Values of change in volume per atom and distance to the site's neighbours for point defects in crystals that contain carbon

Here 12 point defects in crystals that contain carbon are listed with change in volume per atom and distance to the site's neighbours. These values were calculated in UPET 0.3.1 with PET-OMat-S.

```
crystal,crystal structure,defect,change in volume (%),mean distance to neighbours (Å)
GeSn2C,P3m1,"Bi-doped, cell of 36 atoms",2.2,2.862
SnGeSiC,P3m1,"Bi-doped, cell of 36 atoms",1.6,2.468
Si2GeSnC2,P3m1,"Bi-doped, cell of 24 atoms",5.7,2.430
Nb2W3C2N3,P3m1,25% Hf,0.8,2.369
WMoC2,Pmm2,12.5% P,5.0,2.324
Hf2CN,R-3m,6.25% Zr,0.3,2.323
HfTaC2,P4/mmm,"B-doped, cell of 32 atoms",0.6,2.294
Nb2AlC,P6_3/mmc,"B-doped, cell of 32 atoms",0.5,2.225
Si4SnC5,R3m,"Bi-doped, cell of 40 atoms",2.9,2.189
ZrWC,P3m1,"Mn-doped, cell of 27 atoms",-2.3,2.108
SiPbC2,P-4m2,"Al-doped, cell of 32 atoms",-2.6,2.053
SiC,Imm2,"12.5% N, +2.25% biaxial strain in the (110) plane",-0.9,1.951
```

The table shows a tendency. As the distance to the site's neighbours grows, the change in volume per atom mostly grows as well. The tendency fails for Bi-doped SnGeSiC and WMoC2 with 12.5% P. The distance to the site's neighbours is 2.468 Å for Bi-doped SnGeSiC and 2.324 Å for WMoC2 with 12.5% P. The change in volume per atom is 1.6 % for Bi-doped SnGeSiC and 5.0 % for WMoC2 with 12.5% P, so that of Bi-doped SnGeSiC is smaller. The distance to the site's neighbours hardly separates WMoC2 with 12.5% P (2.324 Å) from Hf2CN with 6.25% Zr (2.323 Å). The change in volume per atom does, at 5.0 % against 0.3 %.